For 11 point defects in crystals that contain selenium I computed the gap between filled and empty levels and maximum shift of a host atom with PBE+D3 in CP2K. The table gives the results.

| crystal | crystal structure | defect | gap between filled and empty levels (eV) | max. shift of a host atom (Å) |
|---|---|---|---|---|
| Zn3CdSe2S2 | P3m1 | Se vacancy (next to 3 Cd and 1 Zn), cell of 31 atoms | 1.48 | 0.561 |
| Cd2TeSe | P-4m2 | Te vacancy, cell of 31 atoms | 1.11 | 0.868 |
| Al4Se3S | P3m1 | Se vacancy (site 3 of 3), cell of 31 atoms | 0.71 | 0.237 |
| Al4TeSe2S | P3m1 | S vacancy, cell of 31 atoms | 0.42 | 0.134 |
| Sn4SeS7 | Pm | S vacancy (site 6 of 7), cell of 23 atoms | 0.40 | 0.656 |
| Bi4Se3 | R-3m | Se-on-Bi antisite (next to 3 Bi and 3 Se), cell of 28 atoms | 0.00 | 0.079 |
| SnSeS | P6_3mc | S interstitial, +1.6% biaxial strain in the (0001) plane, cell of 25 atoms | 0.00 | 0.572 |
| GeSeS | P3m1 | S-on-Se antisite (site 1 of 2), cell of 24 atoms | 0.00 | 0.031 |
| Sb2TeSe2 | R3m | Sb-on-Se antisite (6-fold site), +3% biaxial strain in the (0001) plane, cell of 35 atoms | 0.00 | 0.149 |
| InSb3Te3Se3 | P1 | Se-on-Sb antisite (site 3 of 3), cell of 30 atoms | 0.00 | 0.310 |
| Hg2TeSe | R3m | Se vacancy, cell of 27 atoms | 0.00 | 2.356 |

At the top of the range in maximum shift of a host atom is the Se vacancy in Hg2TeSe with 2.356 Å, at the bottom the S-on-Se antisite in GeSeS with 0.031 Å. Across these crystals, the maximum shift of a host atom shows no clear dependence on the gap between filled and empty levels.